For this exercise we computed the effective hole mass and minimum direct gap of 11 crystals of two elements with r2SCAN+D3(BJ), using VASP 6.6.1, and collected the results in the following table. The crystal structures used here had been relaxed beforehand with PBE+D3(BJ). The column with the mean atomic mass is derived from the formula and does not come from the calculations.

```
crystal  structure  hole mass (mₑ)  minimum direct gap (eV)  mean atomic mass (u)
PbO         Pmn2_1            3.00                     2.18                 111.6
SnS2     CdI2 type            0.73                     2.17                  60.9
Bi2S3         Pnma            1.41                     1.54                 102.8
HgS         P3_221            1.00                     1.51                 116.3
Sb2S3         Pnma            0.58                     1.34                  67.9
Sb2Se3        Pnma            0.43                     1.02                  96.1
InTe           R3m            0.16                     0.63                 121.2
Sb2Te3        Pnma            1.51                     0.62                 125.3
TeSe5           C2            0.20                     0.57                  87.1
Bi2Te3        R-3m            0.07                     0.47                 160.2
Bi2Se3        R-3m            0.14                     0.40                 131.0
```

There is a general tendency in the table for the minimum direct gap to increase as the effective hole mass increases. Not every pair follows the trend. Compare Sb2Te3 and SnS2: the effective hole mass is 1.51 mₑ for Sb2Te3 and 0.73 mₑ for SnS2, while the minimum direct gap is 0.62 eV and 2.17 eV, so here the minimum direct gap is smaller for the crystal whose effective hole mass is larger. The minimum direct gap ranges from 0.40 eV for Bi2Se3 up to 2.18 eV for PbO.